## Table of mean nearest-neighbour distance and refractive index for crystals of space group R32

The following table gives calculated values of mean nearest-neighbour distance and refractive index for 17 crystals of space group R32. All calculations used PBE and were run in VASP.

| crystal | mean nearest-neighbour distance (Å) | long-wavelength refractive index |
|---|---|---|
| KBe2BO3F2 | 1.612 | 1.47 |
| NaBe2BO3F2 | 1.593 | 1.47 |
| NaNO3 | 1.507 | 1.48 |
| CsBe2BO3F2 | 1.640 | 1.51 |
| BaAl2B2O7 | 1.573 | 1.58 |
| TiO2 | 1.825 | 1.75 |
| ZnSiO3 | 1.853 | 1.98 |
| MgSnO3 | 2.065 | 2.01 |
| LuYAl2O6 | 1.964 | 2.04 |
| LaLuAl2O6 | 1.991 | 2.08 |
| CaHfAl2O6 | 1.948 | 2.08 |
| BaHfAl2O6 | 2.013 | 2.16 |
| ScInO3 | 2.118 | 2.18 |
| LaYGa2O6 | 2.061 | 2.20 |
| Al5BN6 | 1.737 | 2.21 |
| GaInO3 | 2.058 | 2.22 |
| ScAl5N6 | 1.932 | 2.30 |

As a rule, though not without exception, a crystal with a larger mean nearest-neighbour distance also has a higher refractive index. An exception: MgSnO3 has a larger mean nearest-neighbour distance than Al5BN6 (2.065 Å and 1.737 Å), but the refractive index of MgSnO3, 2.01, is lower than that of Al5BN6, 2.21. Averaged over the 3 crystals that contain beryllium, the refractive index is 1.48, compared with 2.02 for the remaining crystals.